### Crystals that contain niobium: calculated formation energy, minimum optical phonon frequency and mean nearest-neighbour distance

The following table contains calculated formation energy, minimum optical phonon frequency and mean nearest-neighbour distance for 15 crystals that contain niobium. All calculations used SevenNet-0 and were run in SevenNet 0.13.0.

| crystal | structure | formation energy (eV/atom) | min. optical phonon at Γ (cm⁻¹) | mean nearest-neighbour distance (Å) |
|---|---|---|---|---|
| K3Nb2SbO9 | P4/mmm | −2.169 | −192.84 | 2.19 |
| CsLaTiNbO6 | F-43m | −2.705 | −171.69 | 2.19 |
| CsNbSe3 | cubic perovskite | −0.756 | −143.82 | 2.82 |
| TiNbO4 | P2_1/c | −2.622 | −124.65 | 2.03 |
| KNaNb2O6 | R3m | −2.454 | −39.40 | 2.07 |
| Na2TaNbSe6 | R3 | −0.729 | 33.13 | 2.55 |
| TaNbCo4 | F-43m | −0.216 | 56.95 | 2.52 |
| Nb2V2WMo | C2/m | −0.107 | 63.41 | 2.68 |
| TaNbN2 | P3m1 | −0.792 | 66.21 | 1.96 |
| NbW3 | P4/mmm | −0.140 | 68.17 | 2.78 |
| NbWSi2 | Pmc2_1 | −0.433 | 76.43 | 2.56 |
| HfTi3NbN5 | R3m | −1.617 | 84.09 | 2.16 |
| Nb2MnCoSb2 | R3m | −0.117 | 86.82 | 2.57 |
| Nb4BP2C | P-3m1 | −0.852 | 86.97 | 2.35 |
| TiNbC | P3m1 | −0.661 | 207.79 | 2.14 |

The values of formation energy span the interval between −2.705 eV/atom, for CsLaTiNbO6, and −0.107 eV/atom, for Nb2V2WMo. There is a broad tendency for the formation energy to increase with the mean nearest-neighbour distance: entries with a larger mean nearest-neighbour distance mostly show a higher formation energy. CsLaTiNbO6 and TaNbN2 provide a counterexample. The mean nearest-neighbour distance of CsLaTiNbO6 is larger (2.19 Å against 1.96 Å), but the formation energy of CsLaTiNbO6 is lower (−2.705 eV/atom against −0.792 eV/atom). The table follows the usual convention of reporting imaginary phonon frequencies as negative values. A structure with such a frequency is not stable in this form.